Calculated mean nearest-neighbour distance and formation energy of crystals of space group P2/m

Calculations with rev-vdW-DF2 in VASP 6.6.1 give the mean nearest-neighbour distance and formation energy of the 13 crystals of space group P2/m listed here.

```json
[
  {"crystal": "TaPt2SnTe8", "mean nearest-neighbour distance (Å)": 2.77, "formation energy (eV/atom)": -0.22},
  {"crystal": "PdMoSe4", "mean nearest-neighbour distance (Å)": 2.53, "formation energy (eV/atom)": -0.26},
  {"crystal": "TaPtTe2Se2", "mean nearest-neighbour distance (Å)": 2.64, "formation energy (eV/atom)": -0.33},
  {"crystal": "PdPtTe4", "mean nearest-neighbour distance (Å)": 2.71, "formation energy (eV/atom)": -0.35},
  {"crystal": "WPbSe2S2", "mean nearest-neighbour distance (Å)": 2.52, "formation energy (eV/atom)": -0.36},
  {"crystal": "ReSnS4", "mean nearest-neighbour distance (Å)": 2.43, "formation energy (eV/atom)": -0.40},
  {"crystal": "ZrSnTe4", "mean nearest-neighbour distance (Å)": 2.92, "formation energy (eV/atom)": -0.46},
  {"crystal": "HfMoTe2Se2", "mean nearest-neighbour distance (Å)": 2.66, "formation energy (eV/atom)": -0.59},
  {"crystal": "SnPbI4", "mean nearest-neighbour distance (Å)": 3.21, "formation energy (eV/atom)": -0.88},
  {"crystal": "TaV2ReS8", "mean nearest-neighbour distance (Å)": 2.38, "formation energy (eV/atom)": -0.91},
  {"crystal": "ZrHfTe2Se2", "mean nearest-neighbour distance (Å)": 2.75, "formation energy (eV/atom)": -1.09},
  {"crystal": "Ti2TaReS8", "mean nearest-neighbour distance (Å)": 2.42, "formation energy (eV/atom)": -1.12},
  {"crystal": "Zr2HfTaSe8", "mean nearest-neighbour distance (Å)": 2.65, "formation energy (eV/atom)": -1.20}
]
```

Knowing the formation energy of a crystal in this table says little about its mean nearest-neighbour distance.